The table holds calculated band gaps. It covers 12 crystals that contain silicon. The method is PBE+U, and the program is VASP. Geometries were taken from a PBE relaxation done beforehand. Mean atomic masses were not calculated by the method. They are taken from the formula.

| crystal | band gap (eV) | mean atomic mass (u) |
|---|---|---|
| Si2GeO6 (C2) | 4.6 | 25 |
| ZnSiO3 (C2/m) | 2.9 | 28 |
| Si2SnO6 (C2) | 3.2 | 30 |
| ZnSiN2 (P2_1/c) | 3.2 | 30 |
| ZnSiP2 (Ama2) | 0.0 | 39 |
| ZnSiP2 (Pmn2_1) | 0.0 | 39 |
| ZnSiP2 (P-4m2) | 0.8 | 39 |
| ZnSiP2 (I-42d) | 1.4 | 39 |
| Ba2TiSi2O8 (P4bm) | 4.3 | 39 |
| Ba2ZrSi2O8 (P4bm) | 4.5 | 42 |
| Ba2HfSi2O8 (P4bm) | 4.5 | 49 |
| ZrHf2SiO8 (Pmm2) | 1.7 | 50 |

Sorting by band gap gives no clear order in mean atomic mass.